This table contains 6 crystals of space group Cmmm with their formation energy, lattice parameter c and density, calculated with vdW-DF-cx in VASP.

| crystal | formation energy (eV/atom) | c (Å) | density (g/cm³) |
|---|---|---|---|
| HfTiSe4 | -1.075 | 3.6470 | 6.295 |
| AlWSe4 | -0.293 | 3.6074 | 6.606 |
| AlWO4 | -2.615 | 2.8316 | 7.606 |
| FeCo | 0.017 | 3.9473 | 8.707 |
| MnCo | 0.144 | 3.9824 | 8.786 |
| CoRu | 0.421 | 4.2388 | 10.712 |

Among the crystals listed, density is highest for CoRu and lowest for HfTiSe4, with 10.712 g/cm³ and 6.295 g/cm³ respectively. Density and formation energy tend to rise together across the table.

AlWO4 departs from the tendency relative to HfTiSe4: density 7.606 g/cm³ against 6.295 g/cm³, formation energy -2.615 eV/atom against -1.075 eV/atom. Its formation energy is thus lower although its density is higher. For the 3 entries that contain cobalt, the mean density is 9.402 g/cm³. It is 6.836 g/cm³ for all other entries.